Values of substitution energy and distance to the site's neighbours in a set of aluminium-doped crystals

Below are PBE values of substitution energy and distance to the site's neighbours for 10 aluminium-doped crystals, all calculated with VASP 6.6.1.

| crystal | crystal structure | defect | substitution energy (eV) | mean distance to neighbours (Å) |
|---|---|---|---|---|
| VN | NiAs type | Al-doped, cell of 36 atoms | 1.12 | 2.044 |
| ZnHgTeS | R3m | Al-doped, cell of 28 atoms | -1.14 | 2.416 |
| Sn2TeS3 | Ima2 | Al-doped, cell of 24 atoms | -1.23 | 2.589 |
| Si4Ge3C | P-43m | Al-doped, cell of 32 atoms | -0.04 | 2.080 |
| Si3Ge9N16 | P1 | Al-doped, cell of 28 atoms | -0.98 | 1.860 |
| Si3Ge3N8 | P-6 | Al-doped, cell of 28 atoms | -1.34 | 1.852 |
| Cu2ZnSnS4 | I-4 | Al-doped, cell of 32 atoms | -1.58 | 2.296 |
| Cr3Si | Pm-3n | Al-doped, cell of 32 atoms | 1.05 | 2.553 |
| Mg2CdAsP | P3m1 | Al-doped, cell of 30 atoms | -0.21 | 2.486 |
| LuInCu2 | Heusler | Al-doped, cell of 32 atoms | -0.26 | 2.709 |

Within these crystals, the distance to the site's neighbours gives little guide to the substitution energy. For the 3 crystals that contain sulfur, the mean substitution energy comes to -1.32 eV. The other crystals average -0.09 eV.